The table lists effective electron mass and effective hole mass for 6 sheets that contain selenium. All values were calculated with LDA in FLEUR. Structure relaxation used a different method: PBE+D3(BJ).

| crystal | form | electron mass (mₑ) | hole mass (mₑ) |
|---|---|---|---|
| HfSe2 | single layer | 0.3 | 0.163 |
| GaInTeSe | single layer | 0.1 | 0.188 |
| HfSeS | single layer | 0.3 | 0.189 |
| SnSe2 | single layer | 0.3 | 0.346 |
| WSe2 | 2 layers | 0.5 | 1.156 |
| WSeS | 2 layers | 0.6 | 1.270 |

WSeS has the largest effective electron mass in the table: 0.6 mₑ. GaInTeSe has the smallest: 0.1 mₑ. The effective hole mass and the effective electron mass tend to rise together. Crystals with a larger effective hole mass mostly have a larger effective electron mass. Not every pair fits. For GaInTeSe, the effective hole mass is 0.188 mₑ, larger than the 0.163 mₑ of HfSe2. Its effective electron mass of 0.1 mₑ is smaller than the 0.3 mₑ of HfSe2.